Table of volume per atom, shear modulus and longitudinal speed of sound for crystals of three elements

Using CP2K 2026.2, I obtained the volume per atom, shear modulus and longitudinal speed of sound of 8 crystals of three elements at the PBE level. These calculated values are listed in the table.

| crystal | structure | volume per atom (Å³) | shear modulus (GPa) | longitudinal speed of sound (km/s) |
|---|---|---|---|---|
| SnPb3Te4 | P4/mmm | 35.1 | 27 | 3.20 |
| Sn3PbTe4 | Pm-3m | 33.7 | 27 | 3.40 |
| Pb2SeS | R-3m | 28.5 | 30 | 3.44 |
| Sn2SeS | R-3m | 26.7 | 31 | 4.12 |
| LuNiP | half-Heusler | 16.9 | 48 | 4.58 |
| TiNbMo2 | Heusler | 16.4 | 41 | 5.43 |
| TiVSi2 | Pmmm | 13.8 | 57 | 6.95 |
| ZrTaC2 | P4/mmm | 11.9 | 206 | 7.32 |

The volume per atom ranges from 11.9 Å³ for ZrTaC2 to 35.1 Å³ for SnPb3Te4. The longitudinal speeds of sound and volumes per atom in the table order the crystals in exactly opposite directions. Of the crystals in the table, 3 contain lead. Their volume per atom averages 32.4 Å³, against 17.1 Å³ for all others.